# The Fermi velocity and density of states near the Fermi level of crystals of two elements

For 11 crystals of two elements, the Fermi velocity and density of states near the Fermi level were calculated with r2SCAN+rVV10, using VASP, and are collected in the table below. The geometry of each crystal was taken from a previous relaxation with rev-vdW-DF2. The mean atomic mass is not a result of the calculations. It follows directly from the chemical formula.

| crystal | structure | mean atomic mass (u) | mean Fermi velocity (×10⁵ m/s) | DOS within 0.2 eV of the Fermi level (states/eV per atom) |
|---|---|---|---|---|
| FeCl2 | R-3m | 42.2 | 1.7 | 0.7 |
| FeS | P4/nmm | 44.0 | 3.4 | 0.5 |
| FeS | NiAs type | 44.0 | 2.9 | 0.8 |
| FeSe | rock salt | 67.4 | 2.4 | 1.5 |
| FeSe | wurtzite | 67.4 | 3.1 | 0.9 |
| TiSe2 | CdI2 type | 68.6 | 3.6 | 0.2 |
| WS2 | CdI2 type | 82.7 | 4.6 | 0.4 |
| FeTe | P4/nmm | 91.7 | 4.0 | 0.6 |
| CrTe2 | P-3m1 | 102.4 | 6.4 | 0.4 |
| FeI2 | CdI2 type | 103.2 | 1.4 | 0.9 |
| PtTe | R-3m | 161.3 | 8.2 | 0.5 |

The Fermi velocity ranges from 1.4 ×10⁵ m/s for FeI2 to 8.2 ×10⁵ m/s for PtTe. The Fermi velocity mostly runs against the density of states near the Fermi level: crystals with a higher density of states near the Fermi level generally show a lower Fermi velocity. An exception can be seen in PtTe and TiSe2. With a density of states near the Fermi level of 0.5 states/eV per atom against 0.2 states/eV per atom, PtTe has the higher density of states near the Fermi level, and still its Fermi velocity is higher: 8.2 ×10⁵ m/s against 3.6 ×10⁵ m/s for TiSe2.